For 13 films that contain fluorine I calculated the mean nearest-neighbour distance and band gap with LDA in SIESTA 5.4.2. The results are in the table that follows.

| crystal | crystal structure | film | mean nearest-neighbour distance (Å) | band gap (eV) |
|---|---|---|---|---|
| BaZnAsF(100) | P4/nmm | 4.2 Å | 2.48 | 1.18 |
| MgF2(101) | rutile | 12.8 Å | 1.95 | 6.19 |
| SrF2(001) | Pnma | 7.4 Å | 2.36 | 6.98 |
| Zn3Cd2F10(001) | – | 8 Å, Cd at the surface | 2.01 | 3.02 |
| ZrSiN2F2(010) | – | 7 Å, F at the surface | 1.75 | 2.69 |
| GeSnF(10-10) | – | 8 Å, H-capped, F at the surface | 2.09 | 0.00 |
| Cd2NF(11-20) | R-3m | 5.2 Å | 2.24 | 0.00 |
| Li2TiF6(001) | P4_2/mnm | 8.9 Å | 1.86 | 4.69 |
| KYF4(11-20) | R-3m | 5.9 Å | 2.22 | 6.51 |
| Zn3Hg2F10(001) | – | 8 Å, Hg at the surface | 2.00 | 2.47 |
| Zr3Si3Br2N6F4(010) | – | 7 Å, Br at the surface | 1.82 | 2.74 |
| Li3Ag2F5(001) | – | 10 Å, Ag at the surface | 2.01 | 0.16 |
| Mg2Zn3F10(001) | – | 8 Å, Mg at the surface | 1.94 | 4.44 |

Knowing the band gap of a crystal in this set tells me little about its mean nearest-neighbour distance.